**Films with (0001) faces: calculated mean nearest-neighbour distance, work function and surface energy**

For 10 films with (0001) faces I calculated the mean nearest-neighbour distance, work function and surface energy with PBE, running the calculations in VASP. The results are in the table that follows.

| crystal | crystal structure | film | mean nearest-neighbour distance (Å) | work function (eV) | surface energy (J/m²) |
|---|---|---|---|---|---|
| La(0001) | hcp | 12.1 Å | 3.61 | 3.21 | 0.700 |
| In(0001) | P6_3/mmc | 5.5 Å | 3.38 | 3.94 | 0.325 |
| Zr(0001) | hcp | 7.7 Å | 3.11 | 4.20 | 1.605 |
| Ti(0001) | hcp | 18.6 Å | 2.80 | 4.40 | 1.967 |
| Mg3Au(0001) | P6_3/mmc | 17.2 Å | 2.77 | 3.29 | 0.876 |
| MnZn3(0001) | P6_3/mmc | 8.7 Å | 2.67 | 4.29 | 0.981 |
| Zn(0001) | hcp | 12.4 Å | 2.63 | 4.07 | 0.349 |
| Tc(0001) | hcp | 13.2 Å | 2.61 | 4.64 | 2.198 |
| TaSi2(0001) | P6_422 | 8.8 Å | 2.59 | 4.23 | 2.345 |
| Al3Ni2(0001) | P-3m1 | 4.9 Å | 2.44 | 4.43 | 1.626 |

On the whole, the work function is larger where the surface energy is higher, though not in every case. TaSi2(0001) and Al3Ni2(0001) go against this: with 2.345 J/m² against 1.626 J/m², TaSi2(0001) has the higher surface energy, while its work function (4.23 eV) is smaller than that of Al3Ni2(0001) (4.43 eV).